Crystals of three elements compared by effective electron mass and band gap

SIESTA 5.4.2 calculations with revPBE gave the effective electron mass and band gap of the 14 crystals of three elements in the table. Structures were relaxed beforehand with PBE. The mean atomic mass follows directly from each formula and is not an output of the calculations.

| crystal | electron mass (mₑ) | band gap (eV) | mean atomic mass (u) |
|---|---|---|---|
| MgSiO3 (C2/m) | 0.4 | 4.3 | 20.1 |
| Ge2CO6 (C222) | 0.5 | 3.2 | 28.1 |
| MgGeO3 (C2/m) | 0.3 | 2.4 | 29.0 |
| Si4SnC5 (Imm2) | 0.3 | 0.9 | 29.1 |
| Zn2Al2O5 (P6_3/mmc) | 0.3 | 2.2 | 29.4 |
| Sn2CO6 (C222) | 0.4 | 1.6 | 38.4 |
| Zn2Ga2O5 (P6_3/mmc) | 0.2 | 1.2 | 38.9 |
| Ta2Zn2O7 (Fd-3m) | 0.3 | 2.0 | 55.0 |
| Mg3ZnSe4 (Cmmm) | 0.2 | 0.7 | 56.8 |
| LiGaSe2 (Ama2) | 0.2 | 0.5 | 58.7 |
| Sr2Ta2O7 (Fd-3m) | 0.8 | 1.5 | 59.0 |
| ZrHf3O8 (P1) | 1.6 | 3.9 | 62.9 |
| CsRbI2 (R-3m) | 0.4 | 4.1 | 118.0 |
| Pb5Te4S (I4/mmm) | 0.2 | 0.6 | 157.8 |

No crystal in the table exceeds MgSiO3 in band gap (4.3 eV), and none falls below LiGaSe2 (0.5 eV). Crystals with a larger effective electron mass tend to have a larger band gap. An exception: Sr2Ta2O7 has a larger effective electron mass than MgGeO3 (0.8 mₑ against 0.3 mₑ), yet its band gap is smaller (1.5 eV against 2.4 eV).

As a rule, revPBE underestimates band gaps compared with measurement.